### Films that contain zinc: minimum direct gap and electron affinity

Listed below are 10 films that contain zinc together with their minimum direct gap and electron affinity. All values were calculated with HSE06 using VASP 6.6.1. Prior to these calculations, the structures were relaxed with r2SCAN.

```
crystal            crystal structure    film  minimum direct gap (eV)  electron affinity (eV)
Zn5TeS4(100)                   I-4m2   5.9 Å                     2.40                   3.274
La2ZnNiO6(11-20)                 R-3   5.5 Å                     1.59                   5.632
ZnHgSeS(11-20)                   R3m   8.1 Å                     2.09                   4.133
Zn2BeSe2S(11-20)                P3m1   9.5 Å                     3.44                   3.065
Zn2TeSe(11-20)                   R3m   6.2 Å                     2.72                   3.395
MgZnO2(110)                   P4/mmm  12.7 Å                     4.36                   2.539
Zn4SeS3(11-20)                  P3m1   5.7 Å                     3.75                   3.014
Mg2Zn2CdTe5(010)                Imm2   8.9 Å                     2.73                   3.244
ZnCd4Te4Se(11-20)                R3m   6.7 Å                     2.28                   3.551
ZnHgTeSe(11-20)                 P3m1   6.4 Å                     2.24                   3.647
```

The largest minimum direct gap in the table is found for MgZnO2(110) (4.36 eV), the smallest for La2ZnNiO6(11-20) (1.59 eV). Minimum direct gap and electron affinity tend to run in opposite directions: where the minimum direct gap is larger, the electron affinity is mostly smaller. Zn2TeSe(11-20) and Zn5TeS4(100) go against this. Although the minimum direct gap of Zn2TeSe(11-20) (2.72 eV) is larger than that of Zn5TeS4(100) (2.40 eV), a larger electron affinity is obtained for Zn2TeSe(11-20): 3.395 eV against 3.274 eV.